# Crystals of space group R3: calculated lattice parameter c and mean nearest-neighbour distance

The table lists the lattice parameter c and mean nearest-neighbour distance of 10 crystals of space group R3, calculated with PBE+D3(BJ) in the unnamed plane-wave code.

```
crystal     c (Å)  mean nearest-neighbour distance (Å)
ZnCdSn2O6   14.49                                2.071
Sc2Br3F3    16.74                                2.281
SnSb2O6     14.74                                2.047
TiCrI6      19.55                                2.740
Sc2Br3Cl3   18.26                                2.551
Cr2SiGeTe6  19.88                                2.553
Mg2SiSnO6   13.64                                1.885
Sc2I3Br3    19.51                                2.738
Pt3Se4S2    14.34                                2.464
Ti2Br3Cl3   18.09                                2.475
```

- On the whole, the lattice parameter c is larger where the mean nearest-neighbour distance is larger, although the tendency is not strict.
- The tendency does not hold for Pt3Se4S2 compared with SnSb2O6. With mean nearest-neighbour distance values of 2.464 Å and 2.047 Å, their lattice parameters c are 14.34 Å and 14.74 Å, so the lattice parameter c of Pt3Se4S2 is smaller.
- Among the 3 crystals that contain tin, the lattice parameter c averages 14.29 Å, against 18.05 Å among the others.
- Nearly equal values of the mean nearest-neighbour distance are found for Pt3Se4S2 and Ti2Br3Cl3 (2.464 Å, 2.475 Å), but the lattice parameter c is clearly different (14.34 Å against 18.09 Å).
- For Cr2SiGeTe6, a lattice parameter c of 19.88 Å is obtained, the largest in the table. The smallest, 13.64 Å, is obtained for Mg2SiSnO6.